# Calculated maximum zone-centre phonon frequency without LO shift, density, minimum optical phonon frequency and mean nearest-neighbour distance of crystals that contain phosphorus

This table gives calculated values, not measured ones: the maximum zone-centre phonon frequency without LO shift, density, minimum optical phonon frequency and mean nearest-neighbour distance of 9 crystals that contain phosphorus, obtained with PET-OMat-S in UPET.

```
crystal              max. phonon at Γ, no LO shift (cm⁻¹)  density (g/cm³)  min. optical phonon at Γ (cm⁻¹)  mean nearest-neighbour distance (Å)
ZrP (P6_3/mmc)                                        372             5.42                             99.8                                 2.62
Zn3Cd3P4 (P-43m)                                      344             5.07                             27.8                                 2.57
GaIn2P3 (I-4m2)                                       333             4.43                             65.0                                 2.49
Ga2InAs2P (I-4m2)                                     321             4.89                             56.1                                 2.49
Ir2P (antifluorite)                                   303            15.79                            172.3                                 2.42
Be3InAs2P (P-6m2)                                     572             4.44                           -175.3                                 2.32
HgP2 (P4_32_12)                                       450             6.09                             29.1                                 2.30
Ni8PI (P-4)                                           438             8.31                             29.6                                 2.21
Cu2SiP2Cl2 (Fmm2)                                     551             2.93                             10.2                                 2.15
```

The highest minimum optical phonon frequency belongs to Ir2P (172.3 cm⁻¹), the lowest to Be3InAs2P (-175.3 cm⁻¹). The table shows a tendency for the minimum optical phonon frequency to decrease as the maximum zone-centre phonon frequency without LO shift increases.

Counter to this tendency, the minimum optical phonon frequency of ZrP (99.8 cm⁻¹) is higher than that of Ga2InAs2P (56.1 cm⁻¹), even though the maximum zone-centre phonon frequency without LO shift of ZrP is higher (372 cm⁻¹ vs 321 cm⁻¹). Averaged over the 3 crystals that contain indium, the minimum optical phonon frequency is -18.1 cm⁻¹, compared with 61.5 cm⁻¹ for the rest. Negative entries in the phonon table represent imaginary frequencies. Any such mode indicates that the structure, as given, is not stable. Whether each of these crystals can actually be made lies outside what such calculations show, and some exist only on paper.